# Mean nearest-neighbour distance, elastic constant C44 and density for a set of crystals that contain carbon

This table lists the mean nearest-neighbour distance, elastic constant C44 and density of 13 crystals that contain carbon. All values were calculated with r2SCAN+D3(BJ) in the unnamed plane-wave code.

```
crystal        structure  mean nearest-neighbour distance (Å)  C44 (GPa)  density (g/cm³)
CS2               rutile                                1.551          3             1.56
CSO                  R3m                                1.292          2             1.60
CO2               rutile                                1.160          8             1.74
CuH12C4N20Cl2       P4nc                                1.230         10             2.03
CuH12C4N20F2        P4nc                                1.206         17             2.11
CuH12C4Br2N20       P4nc                                1.235          2             2.26
SeCO                 R3m                                1.339          3             2.57
Se2C              rutile                                1.690          4             3.06
TeCO                 R3m                                1.413          3             3.14
TiNbPC            P4/mmm                                2.337        100             5.83
TiNbCN            P4/mmm                                2.161        183             6.71
TiNbAsC           P4/mmm                                2.386         76             6.74
TaNbC2            P4/mmm                                2.222        201            11.17
```

Compare TiNbCN and TiNbAsC. Their densities, 6.71 g/cm³ and 6.74 g/cm³, are close, while their elastic constants C44 are not: 183 GPa for TiNbCN, 76 GPa for TiNbAsC. Across the table, a higher density tends to go with a higher elastic constant C44. Compare TeCO with CuH12C4N20Cl2. Although TeCO has the higher density (3.14 g/cm³, against 2.03 g/cm³), its elastic constant C44 of 3 GPa is lower than the 10 GPa of CuH12C4N20Cl2. The same happens for CuH12C4Br2N20 and CO2. Although CuH12C4Br2N20 has a higher density (2.26 g/cm³, against 1.74 g/cm³ for CO2), its elastic constant C44 is lower, at 2 GPa compared with 8 GPa.